**The density of states near the Fermi level and net spin moment per atom of crystals that contain vanadium**

The density of states near the Fermi level and net spin moment per atom of 8 crystals that contain vanadium were calculated with r2SCAN by means of Quantum ESPRESSO 7.5. The values are reported in the table below. The geometries had been obtained in advance by relaxation with PBEsol.

| crystal | structure | DOS within 0.2 eV of the Fermi level (states/eV per atom) | net moment per atom (μB) |
|---|---|---|---|
| VSiC2 | P3m1 | 0.27 | 0.2 |
| VFeC | P3m1 | 0.61 | 0.7 |
| Ba2TaVO6 | P4/mmm | 0.24 | 0.2 |
| Ba2NbVO6 | P4/mmm | 0.24 | 0.2 |
| TiVN2 | P-3m1 | 0.34 | 0.4 |
| VMo2S4 | C2/m | 0.33 | 0.4 |
| TiVCN | P3m1 | 0.41 | 0.4 |
| ZrVCN | P3m1 | 0.39 | 0.3 |

A tendency is seen for the density of states near the Fermi level to increase with the net spin moment per atom: crystals with a larger net spin moment per atom mostly show a higher density of states near the Fermi level. An exception is provided by VMo2S4 and ZrVCN. The net spin moment per atom is larger for VMo2S4, at 0.4 μB compared with 0.3 μB, yet the density of states near the Fermi level of VMo2S4 is lower, at 0.33 states/eV per atom compared with 0.39 states/eV per atom. The 4 crystals that contain carbon have a mean density of states near the Fermi level of 0.42 states/eV per atom, while the mean for the remaining crystals is 0.29 states/eV per atom.

Calculations of this kind do not show whether all of these crystals can be made, and some of them exist only on paper.